**Calculated Fermi velocity and formation energy for crystals that contain nitrogen**

Here we collect 6 crystals that contain nitrogen. For each, the Fermi velocity and formation energy were calculated with PBE+D3(BJ), using the unnamed plane-wave code.

```
crystal,structure,mean Fermi velocity (×10⁵ m/s),formation energy (eV/atom)
MgSiN2,P-6m2,1.7,0.418
In2PN,P-6m2,2.3,0.731
CdSiN2,P-6m2,3.7,0.980
MoN,zinc blende,3.9,-0.083
MoN,I4/mmm,4.8,-0.192
MoN,WC type,6.3,-0.413
```

For the formation energy, the two extremes are CdSiN2, at 0.980 eV/atom, and MoN (WC type), at −0.413 eV/atom. Crystals with a higher formation energy mostly have a lower Fermi velocity, although this is a tendency rather than a strict rule. Compare CdSiN2 with MgSiN2. Although the formation energy of CdSiN2 (0.980 eV/atom) is higher than that of MgSiN2 (0.418 eV/atom), the Fermi velocity of CdSiN2 (3.7 ×10⁵ m/s) is higher than that of MgSiN2 (1.7 ×10⁵ m/s). For the 3 crystals that contain molybdenum, the mean formation energy comes to −0.229 eV/atom. The remaining crystals average 0.710 eV/atom.